Point defects in crystals that contain aluminium and their density of states near the Fermi level and defect formation energy

We calculated the density of states near the Fermi level and defect formation energy of 9 point defects in crystals that contain aluminium at the LDA level with VASP. The values are listed in the table below.

```
crystal     crystal structure                                                                               defect  DOS within 0.4 eV of the Fermi level (states/eV per atom)  defect formation energy (eV)
AlAg                  WC type                                                         Al vacancy, cell of 35 atoms                                                       0.24                         0.200
MgAl2                   P-3m1                                                         Al vacancy, cell of 26 atoms                                                       0.38                         0.880
BaAl4                  I4/mmm  Al vacancy (4-fold site), +1.5% biaxial strain in the (001) plane, cell of 24 atoms                                                       0.33                         1.250
AlGaBiAs                  R3m                                                         Ga vacancy, cell of 27 atoms                                                       0.27                         1.642
TiNbAl6                  C2/m                    Nb-on-Al antisite (next to 8 Al, 3 Nb and 1 Ti), cell of 24 atoms                                                       0.37                         1.717
TiNbAlC                 P-3m1                                                    Al interstitial, cell of 33 atoms                                                       0.37                         1.791
MgSc4Al2Cd               R-3m                                                  Sc-on-Al antisite, cell of 32 atoms                                                       0.92                         2.045
Ti4AlInC2               P-6m2                                                          C vacancy, cell of 31 atoms                                                       0.48                         3.328
Al2Ga2PN3                Pmm2                                            N vacancy (site 2 of 3), cell of 31 atoms                                                       0.11                         4.174
```

We find no consistent trend linking the defect formation energy to the density of states near the Fermi level among the entries listed.

Defect energies are reported for neutral defects, with atoms exchanged with the pure elements.